### Results for point defects in crystals that contain magnesium: maximum atomic spin moment and maximum gap near the Fermi level

Values of maximum atomic spin moment and maximum gap near the Fermi level were calculated for 8 point defects in crystals that contain magnesium using PBE in CP2K 2026.2 and are tabulated here. The crystal structures were relaxed with LDA before these calculations.

| crystal | crystal structure | defect | max. spin moment of an atom (μB) | max. gap near the Fermi level (eV) |
|---|---|---|---|---|
| Mg2TiGeO6 | R3 | Mg vacancy (site 1 of 2), cell of 39 atoms | 0.248 | 3.26 |
| Mg3ZnO4 | R-3m | Zn vacancy, cell of 31 atoms | 0.261 | 3.80 |
| Mg2NbAlO6 | R3 | Ge-doped, cell of 40 atoms | 0.263 | 3.47 |
| MgZnO2 | P-4m2 | Mg vacancy, cell of 31 atoms | 0.337 | 1.90 |
| Mg2SiGeN4 | Pc | N vacancy (site 4 of 4), cell of 31 atoms | 0.413 | 1.93 |
| Mg2SiGeO6 | R3 | Cu-doped, cell of 40 atoms | 0.645 | 2.88 |
| MgSiN2 | Pna2_1 | C-doped, cell of 32 atoms | 0.675 | 3.16 |
| MgGeN2 | Pna2_1 | C-doped, cell of 32 atoms | 0.761 | 1.87 |

The largest and smallest values of maximum atomic spin moment are found for C-doped MgGeN2 (0.761 μB) and the Mg vacancy in Mg2TiGeO6 (0.248 μB) respectively. Ranked by maximum gap near the Fermi level, the crystals largely fall in the reverse order in maximum atomic spin moment, but the match is not exact. C-doped MgSiN2 is an exception to this: its maximum gap near the Fermi level is larger than that of the Mg vacancy in MgZnO2 (3.16 eV against 1.90 eV), yet its maximum atomic spin moment is larger (0.675 μB against 0.337 μB). A mean maximum atomic spin moment of 0.351 μB is found for the 5 crystals that contain oxygen. The other crystals average 0.616 μB. For the Mg vacancy in MgZnO2 and C-doped MgGeN2, the maximum gap near the Fermi level hardly differs (1.90 eV against 1.87 eV), whereas the maximum atomic spin moment differs markedly (0.337 μB against 0.761 μB).